## Outward shift of the neighbours and maximum shift of a host atom of vanadium vacancies in crystals that contain oxygen

I used MACE 0.3.16 with MACE-MPA-0 to calculate the outward shift of the neighbours and maximum shift of a host atom of 9 vanadium vacancies in crystals that contain oxygen, and the table lists the results.

\begin{tabular}{lrrrr}
\hline
crystal & crystal structure & defect & mean outward shift of neighbours (Å) & max. shift of a host atom (Å) \\
\hline
MgV2O6 & C2/m & V vacancy, cell of 26 atoms & -0.089 & 1.107 \\
LuVO4 & I4\_1/a & V vacancy, cell of 23 atoms & 0.415 & 0.784 \\
Cs2SrV4O12 & P4/mmm & V vacancy, cell of 37 atoms & -0.153 & 0.771 \\
NbVO4 & Pmma & V vacancy, cell of 23 atoms & 0.231 & 0.484 \\
HfTiV2O8 & Cm & V vacancy (5-fold site), cell of 35 atoms & 0.193 & 0.291 \\
VO2 & P4\_2/mnm & V vacancy, cell of 23 atoms & 0.161 & 0.265 \\
TiVO4 & Cmmm & V vacancy, cell of 23 atoms & 0.146 & 0.220 \\
Sr2VGaO6 & Fm-3m & V vacancy, cell of 39 atoms & 0.127 & 0.151 \\
TaVO5 & P4/nmm & V vacancy, cell of 27 atoms & 0.035 & 0.102 \\
\hline
\end{tabular}

The outward shift of the neighbours is largest for the V vacancy in LuVO4 and smallest for the V vacancy in Cs2SrV4O12, with values of 0.415 Å and −0.153 Å. Sorting the crystals by maximum shift of a host atom does not bring their outward shifts of the neighbours into any recognizable pattern. The V vacancy in LuVO4 and the V vacancy in Cs2SrV4O12 are almost alike in maximum shift of a host atom, at 0.784 Å and 0.771 Å, while their outward shift of the neighbours differs clearly, being 0.415 Å for the V vacancy in LuVO4 and −0.153 Å for the V vacancy in Cs2SrV4O12.